Computed electron affinity, band gap and ionisation energy of selected films that contain oxygen

For 17 films that contain oxygen, the electron affinity, band gap and ionisation energy given here were calculated with PBEsol, using VASP 6.6.1. The calculations start from structures that had already been relaxed at the PBE level.

\begin{tabular}{lrrrrr}
\hline
crystal & crystal structure & film & electron affinity (eV) & band gap (eV) & ionisation energy (eV) \\
\hline
SnO2(100) & rutile & 9.7 Å & 6.613 & 1.4 & 8.024 \\
SiO2(0001) & P3\_221 & 7.3 Å & 5.098 & 3.4 & 8.474 \\
Ge2N2O(010) & Cmc2\_1 & 5.8 Å & 5.060 & 1.4 & 6.457 \\
TiO2(100) & I4\_1/amd & 5.7 Å & 4.814 & 2.1 & 6.948 \\
SiGeN2O(010) & Cc & 8.5 Å & 4.391 & 2.2 & 6.609 \\
AlGaO3(100) & C2/m & 11.9 Å & 4.154 & 3.0 & 7.165 \\
ZnSO4(100) & I-4 & 10.0 Å & 4.093 & 4.2 & 8.328 \\
CaMoO4(001) & I4\_1/a & 5.8 Å & 3.883 & 3.6 & 7.475 \\
HfO2(100) & P4\_2/mnm & 4.9 Å & 3.539 & 4.2 & 7.710 \\
ZrO2(001) & P2\_1/c & 10.6 Å & 3.282 & 3.9 & 7.164 \\
BaSn2PbO6(100) & I-42m & 5.8 Å & 3.051 & 1.9 & 4.976 \\
NaAlO2(010) & Pna2\_1 & 7.1 Å & 2.791 & 2.9 & 5.734 \\
Mg2Ti3O8(100) & C2/m & 4.9 Å & 2.638 & 2.8 & 5.404 \\
LiAlO2(11-20) & R-3m & 7.1 Å & 2.471 & 3.3 & 5.728 \\
LaAsO3(001) & P2\_1/m & 18.2 Å & 2.469 & 2.6 & 5.090 \\
Na5La3Lu2O10(110) & – & 8 Å, Lu at the surface & 2.283 & 2.1 & 4.386 \\
Y2HfO5(001) & Cmcm & 16.3 Å & 1.233 & 3.2 & 4.399 \\
\hline
\end{tabular}

The largest electron affinity in the table belongs to SnO2(100) (6.613 eV), the smallest to Y2HfO5(001) (1.233 eV). A tendency can be seen for the ionisation energy to be higher in those crystals whose electron affinity is larger. The tendency does not hold for Ge2N2O(010) and HfO2(100). With an electron affinity of 5.060 eV, Ge2N2O(010) exceeds HfO2(100) (3.539 eV) in this respect, but its ionisation energy of 6.457 eV is lower than that of HfO2(100), which is 7.710 eV. A similar electron affinity does not imply a similar ionisation energy: SiO2(0001) and Ge2N2O(010), at 5.098 eV and 5.060 eV, have ionisation energy values of 8.474 eV and 6.457 eV.